The table lists the volume per atom and band gap of 12 crystals of space group R-3c, calculated with LDA in VASP 6.6.1. The mean atomic mass column is derived from the formula, not from the calculations.

| crystal | volume per atom (Å³) | mean atomic mass (u) | band gap (eV) |
|---|---|---|---|
| V2O3 | 9.089 | 30 | 0.00 |
| YCoO3 | 9.680 | 39 | 0.20 |
| Sc2O3 | 11.264 | 28 | 4.16 |
| TaAgO3 | 11.666 | 67 | 1.60 |
| Sr3Mo2O9 | 12.458 | 43 | 2.68 |
| LuYO3 | 13.137 | 62 | 3.65 |
| Y2O3 | 13.932 | 45 | 4.38 |
| LaYO3 | 14.730 | 55 | 4.29 |
| La2O3 | 16.670 | 65 | 3.64 |
| Al2S3 | 16.790 | 30 | 2.35 |
| Li2Cl3 | 17.169 | 24 | 0.00 |
| Na2Cl3 | 21.672 | 30 | 0.00 |

In this set, the volume per atom does not follow the mean atomic mass in any clear way. Averaged over the 9 crystals that contain oxygen, the volume per atom is 12.514 Å³. The remaining crystals average 18.544 Å³. Down the group, Sc2O3 11.264 Å³, Y2O3 13.932 Å³, La2O3 16.670 Å³, the volume per atom increases at every step. Na2Cl3 has the largest volume per atom in the set, 21.672 Å³, while V2O3 has the smallest volume per atom, 9.089 Å³.